How crystals of space group R-3m that contain oxygen compare in volume per atom, density, band gap and lattice parameter c

For 11 crystals of space group R-3m that contain oxygen, we calculated the volume per atom, density, band gap and lattice parameter c. The calculations used PW91 and were carried out in VASP 6.6.1.

```
crystal	volume per atom (Å³)	density (g/cm³)	band gap (eV)	c (Å)
InCuO2	14.2	6.133	0.268	17.5072
LiRhO2	9.7	6.082	1.349	14.1454
Cs2Ga2SO3	22.9	4.403	1.897	17.3753
Cs2Sc2SO3	27.7	3.269	2.992	19.0724
LaSb5O12	14.7	5.911	3.062	16.7626
SrCaO2	15.8	4.199	3.369	17.4069
Cs2Al2SO3	20.9	3.971	3.507	17.0204
K2ZnS2O6	14.3	3.212	3.762	18.7264
LiGaO2	9.2	4.922	3.765	14.6043
NaScO2	12.0	3.458	3.985	16.4197
LiAlO2	8.2	3.320	6.242	14.3253
```

Crystals with a larger volume per atom tend to have a larger lattice parameter c as well. Compare Cs2Ga2SO3 with K2ZnS2O6. The volume per atom is 22.9 Å³ for Cs2Ga2SO3 and 14.3 Å³ for K2ZnS2O6. The lattice parameter c is 17.3753 Å for Cs2Ga2SO3 and 18.7264 Å for K2ZnS2O6. So Cs2Ga2SO3 has the larger volume per atom but the smaller lattice parameter c.

PW91 tends to underestimate band gaps compared with measurements.